The table lists the densities of 8 crystals that contain iodine, calculated with PBEsol in CP2K. The mean atomic masses were not computed but derived from the formulas.

| crystal | structure | density (g/cm³) | mean atomic mass (u) |
|---|---|---|---|
| KI | rock salt | 3.158 | 83 |
| Ca2PI | R-3m | 3.384 | 60 |
| Mg2PI | R-3m | 3.576 | 52 |
| CsSnIBrCl | Pmmm | 3.988 | 99 |
| CsSnI2Br | Pmmm | 4.439 | 117 |
| Cs2SnPbI6 | P4/mmm | 4.534 | 135 |
| CsPbI3 | cubic perovskite | 4.762 | 144 |
| Pb2SbI | P3m1 | 6.648 | 166 |

The density ranges from 3.158 g/cm³ for KI to 6.648 g/cm³ for Pb2SbI. In general, the density increases with the mean atomic mass, though not in every case. The trend does not always hold. KI has a higher mean atomic mass than Mg2PI (83 u against 52 u), yet its density is lower: 3.158 g/cm³ compared with 3.576 g/cm³. Although the atoms of KI are heavier than those of Mg2PI, KI is less dense. The reason is its larger volume per atom, 43.638 Å³ compared with 23.972 Å³. Density is mean atomic mass divided by volume per atom, so the extra volume outweighs the extra mass. Averaged over the 3 crystals that contain lead, the density is 5.315 g/cm³. For the remaining crystals it is 3.709 g/cm³.